### Calculated mean nearest-neighbour distance and surface energy of films with (010) faces

This section reports calculated mean nearest-neighbour distance and surface energy for 19 films with (010) faces. All values were obtained with MACE-MPA-0 as implemented in MACE.

| crystal | crystal structure | film | mean nearest-neighbour distance (Å) | surface energy (J/m²) |
|---|---|---|---|---|
| La2CdSi(010) | Amm2 | 6.8 Å | 2.957 | 0.822 |
| Pb6Se5S(010) | C2/m | 13.1 Å | 2.893 | 0.237 |
| KScBr4(010) | Cmmm | 15.9 Å | 2.758 | 0.023 |
| LuYInNi2(010) | Amm2 | 5.7 Å | 2.615 | 1.194 |
| Cd3Se2S(010) | Cmc2_1 | 3.7 Å | 2.541 | 0.199 |
| Al2GaIn2As5(010) | Cm | 4.1 Å | 2.472 | 0.483 |
| Al3InAs4(010) | Cm | 6.1 Å | 2.469 | 0.577 |
| GaAlAs2(010) | Cm | 10.0 Å | 2.456 | 0.560 |
| NiPt5SiGe3(010) | Amm2 | 5.2 Å | 2.417 | 1.115 |
| PdPtSi2(010) | Pmc2_1 | 12.0 Å | 2.414 | 1.748 |
| NiPdSi2(010) | Pmn2_1 | 10.7 Å | 2.352 | 1.544 |
| CoCuSi2(010) | Pmn2_1 | 5.2 Å | 2.297 | 1.643 |
| YWO4(010) | Cmmm | 6.9 Å | 2.040 | 0.614 |
| ZrHf3O8(010) | Cmmm | 6.9 Å | 2.004 | 0.681 |
| TiRuO4(010) | Cmmm | 13.2 Å | 1.935 | 0.368 |
| ZrTiO4(010) | Pc | 5.0 Å | 1.928 | 0.704 |
| MgZn3O4(010) | Cm | 4.9 Å | 1.927 | 1.066 |
| NbAlO4(010) | Cmmm | 9.9 Å | 1.926 | 0.419 |
| TiO2(010) | Pbcn | 11.0 Å | 1.856 | 0.750 |

Sorting the crystals by mean nearest-neighbour distance does not bring out any consistent trend in the surface energy. At the two ends of the range in surface energy are KScBr4(010), with 0.023 J/m², and PdPtSi2(010), with 1.748 J/m².